## Calculated density and effective electron mass of crystals that contain sodium

For 7 crystals that contain sodium, we report the density and effective electron mass as obtained from calculations with RPBE, run in SIESTA.

| crystal | structure | density (g/cm³) | electron mass (mₑ) |
|---|---|---|---|
| Na3Li3P2 | P3m1 | 1.54 | 0.161 |
| Na3Li3As2 | P3m1 | 2.24 | 0.099 |
| Na3Li3Sb2 | P3m1 | 2.64 | 0.119 |
| NaSnP | P6_3mc | 3.47 | 0.281 |
| KNaNbSbO6 | F-43m | 4.68 | 0.327 |
| Na2TaNbO6 | R3 | 5.46 | 0.729 |
| NaTaO3 | R-3 | 6.06 | 2.207 |

- Among the crystals listed, the highest density belongs to NaTaO3 (6.06 g/cm³) and the lowest density to Na3Li3P2 (1.54 g/cm³).
- As a rule, though not without exceptions, the crystals whose effective electron mass is larger are also those whose density is higher.
- Set against Na3Li3As2, Na3Li3P2 breaks the pattern: with 0.161 mₑ its effective electron mass is larger than the 0.099 mₑ of Na3Li3As2, but with 1.54 g/cm³ its density is lower than the 2.24 g/cm³ of Na3Li3As2.